Computed degree of spin polarisation near the Fermi level and net spin moment per atom of crystals of space group P-4m2

The following 8 crystals of space group P-4m2 were calculated with r2SCAN in the unnamed code. The table gives their degree of spin polarisation near the Fermi level and net spin moment per atom. The mean atomic mass is computed from the formula and is not an output of the calculations.

```
crystal      mean atomic mass (u)  degree of spin polarisation (%)  net moment per atom (μB)
V2AgSb3                      95.8                            14.38                       0.4
Co3Cu3Sb2                    76.4                            36.26                       0.5
Fe3Cu3Sb2                    75.2                            32.07                       1.1
MnTlCuN2                     70.2                            46.59                       0.5
Sc2Fe3Ru3C2                  58.5                            29.77                       0.6
TiTaO4                       48.8                            77.48                       0.2
ZnCuO2                       40.2                            92.70                       0.2
TiNbO4                       34.1                            97.13                       0.2
```

The largest and smallest values of degree of spin polarisation near the Fermi level are found for TiNbO4 (97.13 %) and V2AgSb3 (14.38 %) respectively. Ranked by degree of spin polarisation near the Fermi level, the crystals largely fall in the reverse order in mean atomic mass, but the match is not exact. Compare Co3Cu3Sb2 and Sc2Fe3Ru3C2: the degree of spin polarisation near the Fermi level is 36.26 % for Co3Cu3Sb2 and 29.77 % for Sc2Fe3Ru3C2, so Co3Cu3Sb2 has the higher degree of spin polarisation near the Fermi level. Its mean atomic mass is nevertheless higher, at 76.4 u against 58.5 u.